**Computed mean nearest-neighbour distance and density of states near the Fermi level of selected sheets that contain selenium**

For 14 sheets that contain selenium, the mean nearest-neighbour distance and density of states near the Fermi level were calculated with PBE, using CP2K 2026.2, and are listed in the table.

```
crystal	mean nearest-neighbour distance (Å)	DOS within 0.2 eV of the Fermi level (states/eV per atom)
CrSe2	2.501	0.734
Ta2Te3Se	2.707	0.664
Ta2Nb2Se7S	2.564	0.586
GaCuTeSe	2.474	0.586
ReWSe2S2	2.442	0.485
TiMo2Se3S3	2.461	0.440
Nb3SnSe2S6	2.521	0.413
HgSnSe2	2.857	0.388
HfSnTe2Se2	2.763	0.277
Ge2SnTeSe3S2	2.566	0.272
HfReSe2S2	2.472	0.263
Ge4Te2SeS5	2.458	0.240
TiSnSe4	2.621	0.235
Ti3SeS5	2.440	0.138
```

No clear trend links the mean nearest-neighbour distance to the density of states near the Fermi level in the data shown.